# Entropy at 298 K, elastic constant C33 and c-axis thermal expansion coefficient at 300 K for crystals of space group R-3m

The following table contains calculated entropy at 298 K, elastic constant C33 and c-axis thermal expansion coefficient at 300 K for 12 crystals of space group R-3m. All calculations used PBEsol and were run in VASP.

```
crystal  entropy at 298 K (J/(K·mol of atoms))  C33 (GPa)  c-axis thermal expansion coefficient at 300 K (×10⁻⁶/K)
AlCuO2                                   16.30      581.1                                                      1.6
AlAgO2                                   17.73      498.9                                                      3.5
CoPtO2                                   16.92      671.8                                                      4.0
LiHF2                                    16.55      212.1                                                     10.3
NaTiO2                                   19.83      240.4                                                     16.3
PbSnS2                                   43.12       87.3                                                     17.4
RbLuSe2                                  42.70       75.3                                                     20.1
NaInO2                                   22.03      144.5                                                     21.3
As                                       36.39       57.6                                                     22.1
YTlTe2                                   49.54       59.7                                                     24.0
NaScSe2                                  34.71       70.1                                                     24.1
LiRhO2                                   17.26      163.8                                                     26.4
```

The elastic constant C33 ranges from 57.6 GPa for As to 671.8 GPa for CoPtO2. The elastic constant C33 and the entropy at 298 K are inversely correlated in this set: a higher elastic constant C33 is mostly accompanied by a lower entropy at 298 K. The trend does not hold for AlAgO2 and LiHF2. The elastic constant C33 is higher for AlAgO2 (498.9 GPa) than for LiHF2 (212.1 GPa), but the entropy at 298 K of AlAgO2, 17.73 J/(K·mol of atoms), is higher than the 16.55 J/(K·mol of atoms) of LiHF2. A comparison of NaTiO2 with LiRhO2 gives a further counter-example. Despite its higher elastic constant C33 (240.4 GPa, against 163.8 GPa for LiRhO2), NaTiO2 shows an entropy at 298 K of 19.83 J/(K·mol of atoms), which is higher than the value of 17.26 J/(K·mol of atoms) obtained for LiRhO2. Averaged over the 6 crystals that contain oxygen, the elastic constant C33 is 383.4 GPa. For the other crystals the average is 93.7 GPa.